## Lattice parameter c and volume per atom of selected crystals of space group R-3c

We report the lattice parameter c and volume per atom of 9 crystals of space group R-3c. All values were obtained from MS2 calculations performed with VASP.

```
crystal,c (Å),volume per atom (Å³)
Y2O3,15.0427,14.471
In2O3,14.5880,12.811
LaLuO3,14.3607,14.636
Sc2O3,14.2546,11.842
LaScO3,13.8790,13.324
Ga2O3,13.4120,9.618
Al2O3,12.9737,8.478
LaCoO3,12.9422,10.950
YAlO3,12.6189,10.054
```

Of all entries, LaLuO3 shows the largest volume per atom, 14.636 Å³, whereas the volume per atom of Al2O3, 8.478 Å³, is the smallest. With some exceptions, the crystals with a larger volume per atom also show a larger lattice parameter c. This tendency is not without exceptions. Although LaCoO3 has the larger volume per atom (10.950 Å³ against 9.618 Å³ for Ga2O3), its lattice parameter c of 12.9422 Å is smaller than that of Ga2O3, 13.4120 Å. Substitution down a single group, as in Al2O3 8.478 Å³, Ga2O3 9.618 Å³, In2O3 12.811 Å³, raises the volume per atom at each step.